For 11 crystals of space group I-4, the band gaps were calculated with revPBE using GPAW. The results are given in the table. The calculations used crystal structures that had been relaxed with PBEsol. The mean atomic mass in the table is determined by the composition alone and is not an output of the calculations.

```
crystal     band gap (eV)  mean atomic mass (u)
AlInCu2S4           0.919                  49.6
AlInCu2Te4          0.680                  97.4
AlInCu2Se4          0.423                  73.1
AlCdSbS4            0.988                  55.6
GaCdSbS4            0.919                  61.7
ZrHf2TiO8           3.369                  52.0
Si5PbN8             2.200                  32.8
In2CdSe4            1.062                  94.0
InCdSbS4            0.969                  68.2
LaScTaNbO8          3.655                  48.8
Li3AgH8N4           1.984                  12.0
```

- LaScTaNbO8 has the largest band gap of all entries, 3.655 eV, while AlInCu2Se4 has the smallest band gap, 0.423 eV.
- In general, the mean atomic mass is lower where the band gap is larger.
- In2CdSe4 and AlInCu2S4 do not follow this trend. In2CdSe4 has the larger band gap (1.062 eV against 0.919 eV), but its mean atomic mass is higher (94.0 u against 49.6 u).
- The 5 crystals that contain indium have a mean band gap of 0.811 eV, compared with 2.186 eV for the others.
- In the series AlCdSbS4 0.988 eV, GaCdSbS4 0.919 eV, InCdSbS4 0.969 eV, one element is replaced by the next member down its group, and the band gap does not change monotonically.

Band gaps from revPBE are commonly lower than experimental values.